Point defects in crystals that contain palladium: change in volume per atom and distance to the site's neighbours

Using UPET with PET-MAD-S 1.6, we calculated the change in volume per atom and distance to the site's neighbours for 13 point defects in crystals that contain palladium. The table shows what came out.

| crystal | crystal structure | defect | change in volume (%) | mean distance to neighbours (Å) |
|---|---|---|---|---|
| NiPdSiGe | Pmm2 | 25% Sn | 3.383 | 2.7112 |
| InPd5As | P4/mmm | Sb-doped, cell of 28 atoms | 1.990 | 2.5968 |
| Pd | fcc | Zr-doped, cell of 27 atoms | 1.627 | 2.7737 |
| ZnAl6Pd | Pmmm | 16.7% Au | 0.590 | 2.7704 |
| CuPd | CsCl type | Ag-doped, cell of 32 atoms | 0.392 | 2.6091 |
| LaPd2Sb2 | P4/nmm | Sr-doped, cell of 30 atoms | 0.314 | 3.5978 |
| AuPd | P4/nmm | Ga-doped, cell of 32 atoms | -0.102 | 2.8035 |
| AgAuPd2Sn2 | P-3m1 | Zn-doped, cell of 36 atoms | -0.314 | 2.9665 |
| BaPd2As2 | I4/mmm | K-doped, cell of 25 atoms | -0.587 | 3.5085 |
| PdSe2 | Pa-3 | As-doped, cell of 24 atoms | -0.692 | 2.5174 |
| Ga5Pd | I4/mcm | Zn-doped, cell of 24 atoms | -0.781 | 2.5033 |
| CaPd2 | cubic Laves | 12.5% Na | -0.849 | 3.2016 |
| PdTeSe | P3m1 | 16.7% P | -1.314 | 2.4369 |

Knowing the change in volume per atom of a crystal here tells us little about its distance to the site's neighbours. The change in volume per atom spans from -1.314 % for PdTeSe with 16.7% P to 3.383 % for NiPdSiGe with 25% Sn.